Density of states near the Fermi level, formation energy and lattice parameter a of crystals of space group P-62m that contain titanium

This entry collects calculated values of the density of states near the Fermi level, formation energy and lattice parameter a for 15 crystals of space group P-62m that contain titanium. All calculations were carried out in the unnamed code at the r2SCAN+rVV10 level.

| crystal | DOS within 0.2 eV of the Fermi level (states/eV per atom) | formation energy (eV/atom) | a (Å) |
|---|---|---|---|
| HfTiSi | 0.46 | -0.820 | 6.97 |
| ZrTi5 | 0.99 | 0.027 | 5.18 |
| TiPdSi | 0.51 | -0.852 | 6.40 |
| TiTaSi | 0.76 | -0.673 | 6.75 |
| TiIrSi | 0.57 | -1.042 | 6.26 |
| TiRuGe | 0.56 | -0.692 | 6.54 |
| Ti5Nb | 1.35 | 0.060 | 5.06 |
| TiPdGe | 0.48 | -0.732 | 6.57 |
| TiNbSi | 0.74 | -0.742 | 6.79 |
| TiNiGe | 0.59 | -0.694 | 6.19 |
| Ti5Ta | 1.34 | 0.061 | 5.06 |
| TiCoSi | 0.64 | -0.758 | 5.96 |
| Ti5V | 1.36 | 0.078 | 5.00 |
| TiNiSi | 0.58 | -0.842 | 6.04 |
| ZrTiSi | 0.57 | -0.869 | 7.01 |

At the upper end of the lattice parameter a values stands ZrTiSi, with 7.01 Å. At the lower end stands Ti5V, with 5.00 Å. For most pairs of crystals in the table, the one with the larger lattice parameter a has the lower density of states near the Fermi level.

TiNbSi and TiIrSi illustrate that the relation is not strict: TiNbSi has the larger lattice parameter a of the two (6.79 Å against 6.26 Å), yet the higher density of states near the Fermi level (0.74 states/eV per atom against 0.57 states/eV per atom). Of the crystals listed, 8 contain silicon. Their lattice parameter a averages 6.52 Å, while the remaining crystals average 5.66 Å.